Calculated values (PBEsol+D3(BJ), SIESTA 5.4.2) of the minimum direct gaps are listed for 8 crystals of four elements. The crystal structures were relaxed beforehand with HSE06. The column of mean atomic mass is derived from the formula alone.

```
crystal     structure  mean atomic mass (u)  minimum direct gap (eV)
Ba4BiPSe         I4mm                   124                     0.26
CdCu2SiTe4       Ama2                    97                     0.36
Ba4BiPS          I4mm                   117                     0.47
Ba4BiPO          I4mm                   115                     0.78
Ba2ZnAsN       P2_1/m                    86                     0.78
Zn4SiSn3P8         C2                    56                     1.29
CuCSN          P6_3mc                    30                     2.52
Mg2AlAgS4       I-42m                    39                     2.61
```

The mean atomic mass tends to be lower where the minimum direct gap is larger. An exception: the minimum direct gap of Ba4BiPS is larger than that of CdCu2SiTe4 (0.47 eV against 0.36 eV), but its mean atomic mass is higher (117 u against 97 u). The minimum direct gap falls step by step along Ba4BiPO 0.78 eV, Ba4BiPS 0.47 eV, Ba4BiPSe 0.26 eV, where one element is replaced by the next in its group. Of the crystals, 3 contain sulfur. Their mean minimum direct gap is 1.87 eV, against 0.69 eV for the others. Minimum direct gap: maximum 2.61 eV (Mg2AlAgS4), minimum 0.26 eV (Ba4BiPSe).